### Results for crystals of three elements: effective electron mass, density, band gap and effective hole mass

Using VASP with LAK, I obtained the effective electron mass, density, band gap and effective hole mass of 8 crystals of three elements, listed in the table below.

| crystal | structure | electron mass (mₑ) | density (g/cm³) | band gap (eV) | hole mass (mₑ) |
|---|---|---|---|---|---|
| Hf3TiO8 | I-42m | 3.11 | 8.90 | 3.8 | 1.7 |
| CuBiO2 | Immm | 0.42 | 7.28 | 1.0 | 1.5 |
| K4ICl3 | Pm-3m | 0.42 | 2.36 | 5.1 | 1.3 |
| SiGe3O8 | C2/m | 0.31 | 5.73 | 3.4 | 1.3 |
| YScO3 | P3m1 | 1.01 | 4.76 | 4.2 | 1.0 |
| Mg4SeO3 | Pm-3m | 0.30 | 3.69 | 4.2 | 0.7 |
| In3BN4 | R-3m | 0.11 | 7.65 | 0.6 | 0.6 |
| Sc4InN5 | I4/m | 0.53 | 5.07 | 1.5 | 0.5 |

Looking at the densities and band gaps together, a higher density is mostly accompanied by a smaller band gap. This does not hold for Hf3TiO8 and CuBiO2. Although the density of Hf3TiO8 is higher (8.90 g/cm³ compared with 7.28 g/cm³), its band gap of 3.8 eV is larger than the 1.0 eV of CuBiO2. The density ranges from 2.36 g/cm³ for K4ICl3 to 8.90 g/cm³ for Hf3TiO8.